Crystals of three elements: minimum direct gaps

Here are 19 crystals of three elements with their minimum direct gaps. The values come from LDA calculations run in Elk. All structures come from an earlier relaxation with r2SCAN. Mean atomic mass is listed for reference. It follows from the formula.

```
crystal	structure	minimum direct gap (eV)	mean atomic mass (u)
Pb3Se2S	Immm	0.27	135.27
CaHfN2	R-3m	1.14	61.65
CsK2P	Heusler	0.99	60.52
BaTiO3	P4mm	2.24	46.64
MgZn2Te3	Imm2	1.31	89.64
CsK2Bi	Heusler	0.27	105.02
LaNbO4	P-4m2	2.04	49.30
GaAlP2	P-4m2	1.55	39.66
K4ZnP2	R-3m	0.88	40.53
CsSnI3	cubic perovskite	0.36	126.46
GaBN2	P-4m2	3.53	27.14
PbTiO3	cubic perovskite	1.57	60.61
MgGeP2	I-42d	1.33	39.72
CaHF	P4/nmm	2.23	20.03
AlCuSe2	P6_3/mmc	1.10	62.12
GaBN2	P3m1	3.41	27.14
Na4HgSb2	R-3m	0.71	76.58
YGaN2	P-4m2	1.66	46.66
LiBiTe2	R-3m	1.05	117.78
```

MgZn2Te3 and MgGeP2 are close in minimum direct gap, 1.31 eV against 1.33 eV. In mean atomic mass they sit well apart, 89.64 u against 39.72 u. On the whole, mean atomic mass goes down as minimum direct gap goes up: where the minimum direct gap is larger, the mean atomic mass tends to be lower. Compare MgZn2Te3 and K4ZnP2: MgZn2Te3 has a minimum direct gap of 1.31 eV and K4ZnP2 one of 0.88 eV, so MgZn2Te3 has the larger minimum direct gap. Its mean atomic mass is higher, though: 89.64 u for MgZn2Te3, 40.53 u for K4ZnP2. The 4 crystals that contain gallium have a mean minimum direct gap of 2.54 eV, the others one of 1.17 eV.